A table of 7 films with (10-10) faces is given below, with the surface energy, mean nearest-neighbour distance, density of states near the Fermi level and work function of each. These quantities were computed with PBE, and GPAW 26.7.0 was used for the calculations.

```
crystal	crystal structure	film	surface energy (J/m²)	mean nearest-neighbour distance (Å)	DOS within 0.2 eV of the Fermi level (states/eV per atom)	work function (eV)
Ta2VC3(10-10)	P-3m1	8.1 Å	3.241	2.0398	0.4	4.165
NiAs(10-10)	NiAs type	12.7 Å	0.784	2.4099	0.6	4.864
FeGe(10-10)	P6/mmm	15.8 Å	1.327	2.4511	0.8	4.465
NiCu(10-10)	R-3m	4.4 Å	1.888	2.4089	1.2	4.741
Zr2CN(10-10)	R-3m	4.7 Å	3.110	2.1172	0.6	4.086
GaSe(10-10)	NiAs type	13.0 Å	0.302	2.7181	0.4	4.816
V2AlC(10-10)	P6_3/mmc	7.6 Å	3.017	2.1632	0.9	4.013
```

As a rule, crystals with a larger mean nearest-neighbour distance are seen to have a lower surface energy, although there are exceptions. Not all crystals follow the trend, as FeGe(10-10) and NiAs(10-10) show. The mean nearest-neighbour distance is larger for FeGe(10-10) (2.4511 Å versus 2.4099 Å), but the surface energy of FeGe(10-10), 1.327 J/m², is higher than that of NiAs(10-10), 0.784 J/m². Of all crystals in the table, GaSe(10-10) has the largest mean nearest-neighbour distance, 2.7181 Å, while Ta2VC3(10-10) has the smallest mean nearest-neighbour distance, 2.0398 Å.